Crystals of three elements: density and mean nearest-neighbour distance

We calculated the density and mean nearest-neighbour distance of 9 crystals of three elements with PET-OMat-S. The calculations used UPET. The table gives the results. The column for mean atomic mass is derived from the formula rather than calculated.

| crystal | structure | density (g/cm³) | mean nearest-neighbour distance (Å) | mean atomic mass (u) |
|---|---|---|---|---|
| Al4AsN3 | P3m1 | 3.5 | 1.98 | 28 |
| Ge2Sb2S5 | Cm | 4.1 | 2.50 | 61 |
| InCuPt2 | P4/mmm | 14.9 | 2.79 | 142 |
| HfTiO4 | Pmmm | 6.8 | 2.02 | 48 |
| Fe3Co4Ni | Amm2 | 8.9 | 2.47 | 58 |
| HfMoN | P3m1 | 11.6 | 2.17 | 96 |
| Sc3B5N8 | C2 | 3.1 | 1.58 | 19 |
| Nb2NiPt | Pmm2 | 11.7 | 2.76 | 110 |
| ZrRuSi2 | Pmc2_1 | 6.4 | 2.51 | 62 |

- Crystals with a higher mean atomic mass tend to have a larger mean nearest-neighbour distance.
- Compare HfMoN with Ge2Sb2S5. The mean atomic mass of HfMoN is higher, at 96 u against 61 u. But its mean nearest-neighbour distance is smaller, at 2.17 Å against 2.50 Å.
- For mean nearest-neighbour distance, InCuPt2 stands at the top with 2.79 Å. Sc3B5N8 stands at the bottom with 1.58 Å.